Below are the minimum direct gap, ionisation energy and electron affinity of 6 films that contain strontium. All values come from HSE06 calculations run in Quantum ESPRESSO. As input, the calculations used structures previously relaxed with r2SCAN.

```json
[
  {"crystal": "SrH2(110)", "crystal structure": "fluorite", "film": "8.3 Å", "minimum direct gap (eV)": 2.61, "ionisation energy (eV)": 3.986, "electron affinity (eV)": 1.4},
  {"crystal": "SrZrO2(11-20)", "crystal structure": "R3m", "film": "5.5 Å", "minimum direct gap (eV)": 0.30, "ionisation energy (eV)": 2.722, "electron affinity (eV)": 2.4},
  {"crystal": "SrS(001)", "crystal structure": "rock salt", "film": "9.0 Å", "minimum direct gap (eV)": 3.60, "ionisation energy (eV)": 5.124, "electron affinity (eV)": 1.5},
  {"crystal": "SrB6(311)", "crystal structure": "Pm-3m", "film": "3.8 Å", "minimum direct gap (eV)": 0.66, "ionisation energy (eV)": 3.906, "electron affinity (eV)": 3.5},
  {"crystal": "Sr2PdO3(010)", "crystal structure": "Immm", "film": "7.9 Å", "minimum direct gap (eV)": 1.53, "ionisation energy (eV)": 4.194, "electron affinity (eV)": 2.7},
  {"crystal": "Sr3P4(010)", "crystal structure": "Fdd2", "film": "8.6 Å", "minimum direct gap (eV)": 1.70, "ionisation energy (eV)": 3.497, "electron affinity (eV)": 1.8}
]
```

With some exceptions, the crystals whose ionisation energy is higher also show a larger minimum direct gap. For SrB6(311) and Sr3P4(010), things go the other way: SrB6(311) leads in ionisation energy with 3.906 eV against 3.497 eV, but its minimum direct gap is smaller, at 0.66 eV compared with 1.70 eV. For ionisation energy, the range runs from 2.722 eV for SrZrO2(11-20) up to 5.124 eV for SrS(001).